## Computed net spin moment per atom, degree of spin polarisation near the Fermi level, volume per atom and formation energy across crystals that contain nickel

For 7 crystals that contain nickel, the net spin moment per atom, degree of spin polarisation near the Fermi level, volume per atom and formation energy shown below come from calculations with PBE, run in GPAW.

| crystal | structure | net moment per atom (μB) | degree of spin polarisation (%) | volume per atom (Å³) | formation energy (eV/atom) |
|---|---|---|---|---|---|
| CoNiCu | P3m1 | 0.7 | 68.3 | 11.275 | 0.060 |
| Fe3Co2Ni | P-3m1 | 2.1 | 75.2 | 11.600 | -0.009 |
| Fe2Co2NiPt | P4mm | 1.7 | 57.3 | 12.214 | -0.056 |
| MnNi2Pd | I4/mmm | 1.2 | 34.0 | 12.713 | -0.046 |
| MnNiRhGe | F-43m | 1.0 | 33.8 | 13.294 | -0.261 |
| MnGaNiAg | P4mm | 0.8 | 31.4 | 14.121 | -0.008 |
| NaNiCuS2 | P3m1 | 0.2 | 18.9 | 16.932 | -0.513 |

NaNiCuS2 tops the list for volume per atom with 16.932 Å³, while CoNiCu comes last with 11.275 Å³. Where the volume per atom is larger, the degree of spin polarisation near the Fermi level is mostly lower.

Not every pair fits. With a volume per atom of 11.600 Å³, Fe3Co2Ni is ahead of CoNiCu at 11.275 Å³, but its degree of spin polarisation near the Fermi level of 75.2 % is higher than the 68.3 % of CoNiCu. On average, the volume per atom comes to 11.696 Å³ for the 3 crystals that contain cobalt, and to 14.265 Å³ for the rest.